Here we look at 13 crystals that contain tellurium. For each one, the shear modulus, minimum optical phonon frequency and elastic constant C33 were calculated with PET-OMat-S, using UPET 0.3.1.

| crystal | structure | shear modulus (GPa) | min. optical phonon at Γ (cm⁻¹) | C33 (GPa) |
|---|---|---|---|---|
| Mn3HgTe4 | P-3m1 | 8 | 15 | 14.36 |
| Zn5CuTe6 | P3m1 | 18 | 21 | 88.64 |
| Mg5HgTe4Se2 | P3m1 | 12 | 18 | 62.26 |
| AlInAg2Te4 | I-4 | 15 | 30 | 49.03 |
| Mg7CdTe2S6 | P3m1 | 16 | 22 | 76.95 |
| Zn4TeSeS2 | P-4m2 | 27 | 35 | 78.39 |
| MgHg3Te2Se2 | P3m1 | 13 | 13 | 59.98 |
| Sc3Te3N | P-62m | 16 | 61 | 110.04 |
| W5Te8 | P-3m1 | 37 | -159 | 107.48 |
| Sc2TeSe | R-3m | 33 | 113 | 112.47 |
| LiNbTeO6 | R3 | 90 | 159 | 241.24 |
| Zn2TeSe | R3m | 23 | 44 | 90.16 |
| Co3TeO6 | R3 | 56 | 122 | 210.19 |

Broadly speaking, where the shear modulus is higher, the elastic constant C33 is higher as well. Compare Zn4TeSeS2 with Sc3Te3N. Although Zn4TeSeS2 has the higher shear modulus of the two (27 GPa and 16 GPa), its elastic constant C33 of 78.39 GPa is lower than the 110.04 GPa of Sc3Te3N.

Averaged over the 3 crystals that contain mercury, the shear modulus is 11 GPa, compared with 33 GPa for the remaining crystals. Of the crystals in the table, LiNbTeO6 has the highest shear modulus, at 90 GPa, and Mn3HgTe4 has the lowest, at 8 GPa. When a phonon frequency in this table is negative, it should be read as imaginary. A beginner can take this as a simple rule: an imaginary frequency means the structure is not stable in the form shown. Whether every one of these crystals can be made is not something these calculations reveal, and some exist only on paper.